**Table of calculated densities of states near the Fermi level: crystals that contain niobium**

Calculations with PBE in CP2K were carried out for 11 crystals that contain niobium. The resulting densities of states near the Fermi level are summarized in the table. The mean atomic mass listed in the table is obtained from the formula alone, not from the calculations.

\begin{tabular}{lrrr}
\hline
crystal & structure & mean atomic mass (u) & DOS within 0.2 eV of the Fermi level (states/eV per atom) \\
\hline
CaSc2NbO6 & R32 & 32 & 0.43 \\
NbNiSi4 & F222 & 44 & 0.70 \\
Nb2CN & P4/nmm & 53 & 0.43 \\
Sr2HfNbO6 & I4/m & 54 & 0.26 \\
HfNbO4 & I-4m2 & 56 & 0.75 \\
TaNbVC3 & Imm2 & 60 & 0.45 \\
TaNb4N5 & C2/m & 62 & 0.39 \\
Nb2Ag2Se3O3 & R3 & 69 & 0.52 \\
HfNbN2 & C2/m & 75 & 0.34 \\
NbTlGe2 & P6\_3mc & 111 & 0.47 \\
NbW2 & Fmmm & 154 & 0.45 \\
\hline
\end{tabular}

The highest density of states near the Fermi level in the table is found for HfNbO4 (0.75 states/eV per atom), and the lowest density of states near the Fermi level for Sr2HfNbO6 (0.26 states/eV per atom). The density of states near the Fermi level and the mean atomic mass do not appear to be related in any systematic way here.